**Calculated Fermi velocity and density of states near the Fermi level across crystals that contain chromium**

We computed Fermi velocity and density of states near the Fermi level with r2SCAN in VASP for 9 crystals that contain chromium, and the table gives the results.

| crystal | structure | mean Fermi velocity (×10⁵ m/s) | DOS within 0.2 eV of the Fermi level (states/eV per atom) |
|---|---|---|---|
| MnCrTe2 | P4/mmm | 6.495 | 0.280 |
| CrH2 | fluorite | 4.621 | 0.285 |
| Cr2SbTe | P-6m2 | 4.549 | 0.292 |
| V2CrFe | Heusler | 3.423 | 0.343 |
| CrBC | P-6m2 | 3.579 | 0.639 |
| CrMoN2 | P-3m1 | 4.470 | 0.647 |
| CrN | WC type | 3.359 | 0.693 |
| TiCrSiC | R3m | 2.396 | 0.918 |
| Cr3Ge | Cu3Au type | 2.767 | 1.113 |

The density of states near the Fermi level and the Fermi velocity tend to move in opposite directions: where the density of states near the Fermi level is higher, the Fermi velocity is mostly lower. The tendency does not hold for CrMoN2 and V2CrFe. The density of states near the Fermi level is 0.647 states/eV per atom for CrMoN2 and 0.343 states/eV per atom for V2CrFe, while the Fermi velocity is 4.470 ×10⁵ m/s and 3.423 ×10⁵ m/s respectively, so the Fermi velocity of CrMoN2 is higher. Compare MnCrTe2 and CrH2: almost equal in density of states near the Fermi level (0.280 states/eV per atom against 0.285 states/eV per atom), but well apart in Fermi velocity (6.495 ×10⁵ m/s against 4.621 ×10⁵ m/s).